Calculated Debye temperature and longitudinal speed of sound for a set of crystals that contain tantalum

Using PET-OMat-S within UPET, we calculated the Debye temperature and longitudinal speed of sound of 11 crystals that contain tantalum. The results are collected in the table.

```
crystal,structure,elastic Debye temperature (K),longitudinal speed of sound (km/s)
TaNb,P4/nmm,142.3,3.98
ZrTaGe2,R-3m,272.0,4.54
Ti3Ta3Al2,R32,290.2,4.70
Ta4CN,P2_1/m,367.3,5.07
TaNbAsP,Cm,423.2,5.80
TaVNi6,P2_1/m,428.4,5.67
TaRuN2,P-3m1,432.8,5.77
TaCo6W,P4/mmm,464.5,5.66
TiTaO4,Pnc2,484.3,6.52
TiTa3O8,P2/m,507.3,6.48
HfTiTaAl9,Fmm2,507.6,6.42
```

A higher Debye temperature is, for the most part, accompanied by a higher longitudinal speed of sound. One departure from the trend concerns TaCo6W and TaNbAsP: the Debye temperature of TaCo6W is higher (464.5 K versus 423.2 K), yet its longitudinal speed of sound (5.66 km/s) is lower than that of TaNbAsP (5.80 km/s). Averaged over the 4 crystals that contain titanium, the longitudinal speed of sound is 6.03 km/s. The other crystals average 5.21 km/s.